# Minimum direct gaps of crystals of two elements

The values in this table are calculated minimum direct gaps for 16 crystals of two elements, obtained with PBE as implemented in SIESTA. Geometries were taken from a prior relaxation with r2SCAN. The mean atomic mass is not a calculated result but follows from the formula.

```
crystal    structure  mean atomic mass (u)  minimum direct gap (eV)
SiGe11            Cm                    69                    0.235
Sn3N4          I-43d                    59                    0.339
Si11Ge5           Pm                    42                    0.402
BaSe2           C2/c                    98                    0.852
SnC      zinc blende                    65                    0.947
SnC         wurtzite                    65                    1.119
WN2            P-6m2                    71                    1.438
GeO2          rutile                    35                    1.532
Zr3N4          I-43d                    47                    1.631
Ta2O5           Pbam                    63                    2.916
SiC           P6_3mc                    20                    3.362
Sc2O3            R3m                    28                    3.573
Sc2O3           C2/m                    28                    3.947
Sc2O3            R-3                    28                    4.143
Sc2O3         Pna2_1                    28                    4.235
Al2O3           C2/m                    20                    5.032
```

At 5.032 eV, the minimum direct gap of Al2O3 is the largest in the table. The smallest is that of SiGe11, at 0.235 eV. Crystals with a higher mean atomic mass mostly have a smaller minimum direct gap. WN2 and Sn3N4 go against this tendency. The mean atomic mass of WN2 is higher (71 u against 59 u), yet its minimum direct gap is larger: 1.438 eV against 0.339 eV. The 7 crystals that contain oxygen have a mean minimum direct gap of 3.625 eV, the others one of 1.147 eV.